This table gives calculated values of the bulk modulus, shear modulus, Poisson's ratio and lattice parameter a for 12 crystals of space group P-43m that contain arsenic. All calculations were carried out with r2SCAN in VASP 6.6.1.

| crystal | bulk modulus (GPa) | shear modulus (GPa) | Poisson's ratio | a (Å) |
|---|---|---|---|---|
| Ga4SbAs3 | 67.00 | 43 | 0.23 | 5.7868 |
| In4As3N | 69.92 | 29 | 0.32 | 5.8258 |
| Al4As3P | 80.14 | 47 | 0.26 | 5.6238 |
| In4AsP3 | 65.46 | 33 | 0.28 | 5.9548 |
| Si3As4 | 66.10 | 47 | 0.21 | 5.3271 |
| In4SbAs3 | 52.82 | 26 | 0.29 | 6.2261 |
| B4AsP3 | 163.15 | 164 | 0.12 | 4.5946 |
| Al4SbAs3 | 69.92 | 41 | 0.25 | 5.8040 |
| In4Sb3As | 46.15 | 23 | 0.29 | 6.4482 |
| In4AsN3 | 107.56 | 41 | 0.33 | 5.2814 |
| Al4Sb3As | 59.87 | 35 | 0.26 | 6.0573 |
| Al4AsP3 | 87.29 | 50 | 0.26 | 5.5222 |

There is a general tendency for the lattice parameter a to fall as the shear modulus rises: a higher shear modulus mostly goes with a smaller lattice parameter a. Al4As3P and In4AsN3 go against this tendency. The shear modulus is higher for Al4As3P (47 GPa) than for In4AsN3 (41 GPa), whereas the lattice parameter a of Al4As3P, 5.6238 Å, is larger than that of In4AsN3, 5.2814 Å. The same is true of Al4Sb3As and In4As3N. With a shear modulus of 35 GPa, Al4Sb3As sits above In4As3N at 29 GPa, yet the lattice parameter a of Al4Sb3As (6.0573 Å) is larger than that of In4As3N (5.8258 Å).